For 16 crystals of space group Pmm2 I ran MACE-MPA-0 calculations in MACE 0.3.16 to get the mean nearest-neighbour distance, formation energy and maximum zone-centre phonon frequency without LO shift. The values are in the table.

| crystal | mean nearest-neighbour distance (Å) | formation energy (eV/atom) | max. phonon at Γ, no LO shift (cm⁻¹) |
|---|---|---|---|
| NbSnPb2O6 | 2.0587 | -1.8398 | 796.6 |
| Sr2CdGeO5 | 2.0846 | -2.0268 | 795.0 |
| KHf2BiO6 | 2.1600 | -2.8479 | 732.6 |
| Ba3MgSn4O12 | 2.1644 | -2.2079 | 702.0 |
| SrZr2SnO6 | 2.1509 | -2.9688 | 700.6 |
| HfTiPb2O6 | 2.0595 | -2.5927 | 689.6 |
| GaIn3SbN3 | 2.2029 | 0.0895 | 517.7 |
| HfTi2VSi4 | 2.5651 | -0.4381 | 387.0 |
| Al4SbAs2P | 2.4692 | -0.4100 | 383.3 |
| MgCoPI | 2.3571 | -0.1995 | 321.3 |
| LiZr2Hf | 3.0733 | 0.2139 | 304.6 |
| Zr4Hf3Si | 2.9323 | -0.1049 | 219.6 |
| NiRu3 | 2.6121 | 0.0906 | 202.6 |
| Nb3Ge4Sn | 2.6453 | 0.1693 | 200.1 |
| Cu2Ag2BrCl3 | 2.5986 | -0.3815 | 180.8 |
| NiCuAg4Ge2 | 2.6918 | 0.1136 | 177.1 |

NbSnPb2O6 has the highest maximum zone-centre phonon frequency without LO shift in the table (796.6 cm⁻¹), and NiCuAg4Ge2 has the lowest maximum zone-centre phonon frequency without LO shift (177.1 cm⁻¹). As a rough rule, a larger mean nearest-neighbour distance comes with a lower maximum zone-centre phonon frequency without LO shift in these crystals. I note LiZr2Hf as an exception. Against Cu2Ag2BrCl3, it has the larger mean nearest-neighbour distance (3.0733 Å against 2.5986 Å), while its maximum zone-centre phonon frequency without LO shift is higher (304.6 cm⁻¹ against 180.8 cm⁻¹). Averaged over the 6 crystals that contain oxygen, the maximum zone-centre phonon frequency without LO shift is 736.1 cm⁻¹. For the rest it is 289.4 cm⁻¹.